### Crystals of three elements, band gaps

I calculated the band gaps of 10 crystals of three elements with PBEsol+U in VASP 6.6.1, and the table below lists the results. The crystal structures had been relaxed with r2SCAN before these calculations. Mean atomic masses follow from the formulas alone.

<table>
<tr><th>crystal</th><th>mean atomic mass (u)</th><th>band gap (eV)</th></tr>
<tr><td>ZnAl2O4 (spinel)</td><td>26</td><td>4.30</td></tr>
<tr><td>TiSiO4 (Imm2)</td><td>23</td><td>4.23</td></tr>
<tr><td>SnSiO4 (Imm2)</td><td>35</td><td>2.87</td></tr>
<tr><td>Zn3WN4 (Pmn2_1)</td><td>55</td><td>2.80</td></tr>
<tr><td>BiFeO3 (R3c)</td><td>63</td><td>2.44</td></tr>
<tr><td>RbCuO (I4/mmm)</td><td>55</td><td>1.61</td></tr>
<tr><td>SrZn2P2 (P-3m1)</td><td>56</td><td>0.81</td></tr>
<tr><td>NbFeSb (half-Heusler)</td><td>90</td><td>0.54</td></tr>
<tr><td>Ti3WO8 (Immm)</td><td>38</td><td>0.00</td></tr>
<tr><td>La2MoO2 (I4/mmm)</td><td>81</td><td>0.00</td></tr>
</table>

Crystals with a larger band gap mostly have a lower mean atomic mass, though not in every case. Compare BiFeO3 and Ti3WO8. The band gap of BiFeO3 is larger (2.44 eV against 0.00 eV), and still its mean atomic mass is higher (63 u against 38 u).